**Computed mean nearest-neighbour distance, ionisation energy, minimum direct gap and electron affinity for a set of films that contain sulfur**

For 18 films that contain sulfur, the mean nearest-neighbour distance, ionisation energy, minimum direct gap and electron affinity are given in the following table. The values were obtained from calculations with PBEsol in Quantum ESPRESSO.

| crystal | crystal structure | film | mean nearest-neighbour distance (Å) | ionisation energy (eV) | minimum direct gap (eV) | electron affinity (eV) |
|---|---|---|---|---|---|---|
| CaSO4(100) | Cmcm | 10.5 Å | 1.6299 | 7.45 | 5.8 | 1.8 |
| In2S3(0001) | R-3c | 11.7 Å | 2.5561 | 6.76 | 0.9 | 5.9 |
| CdS(11-20) | NiAs type | 11.5 Å | 2.6091 | 6.20 | 1.2 | 5.0 |
| Zn2BeS3(11-20) | P3m1 | 5.5 Å | 2.1542 | 6.20 | 2.6 | 3.9 |
| ZnSiS3(010) | Cc | 16.7 Å | 2.1241 | 6.00 | 2.0 | 4.3 |
| CdHgS2(11-20) | R3m | 8.3 Å | 2.4720 | 5.76 | 1.1 | 4.7 |
| ZnCd2SeS2(010) | Imm2 | 12.2 Å | 2.3942 | 5.72 | 1.4 | 4.3 |
| CdHgSeS(11-20) | R3m | 4.2 Å | 2.4867 | 5.60 | 1.5 | 4.1 |
| InS(001) | Pnnm | 5.9 Å | 2.4295 | 5.49 | 1.0 | 4.7 |
| CdHgTeS(11-20) | – | 9 Å, S at the surface | 2.5928 | 5.44 | 0.5 | 4.9 |
| MgPbSeS(11-20) | R3m | 4.0 Å | 2.5249 | 5.33 | 2.7 | 2.9 |
| MgS(110) | rock salt | 11.0 Å | 2.4930 | 5.12 | 1.8 | 3.4 |
| HfSO(001) | P2_13 | 8.4 Å | 2.1429 | 5.11 | 2.4 | 2.9 |
| Os3Se4S2(001) | – | 9 Å, S at the surface | 2.3636 | 4.96 | 0.2 | 4.7 |
| CdPbS2(11-20) | R-3m | 8.0 Å | 2.5671 | 4.89 | 1.7 | 3.6 |
| Pb5SeS4(11-20) | R-3m | 4.2 Å | 2.7049 | 4.83 | 1.7 | 3.1 |
| Pb2TeS(11-20) | R-3m | 8.7 Å | 2.8161 | 4.70 | 1.1 | 3.7 |
| Pb4TeSe2S(100) | I4/mmm | 12.3 Å | 2.8628 | 4.30 | 0.6 | 3.7 |

It can be seen that electron affinity and minimum direct gap mostly run in opposite directions: the crystals with a larger electron affinity usually have a smaller minimum direct gap. An exception to this tendency is formed by CdS(11-20) and Pb4TeSe2S(100). The electron affinity of CdS(11-20) is larger (5.0 eV against 3.7 eV), yet its minimum direct gap (1.2 eV) is larger than that of Pb4TeSe2S(100) (0.6 eV). Of all crystals in the table, In2S3(0001) has the largest electron affinity, 5.9 eV, while CaSO4(100) has the smallest electron affinity, 1.8 eV.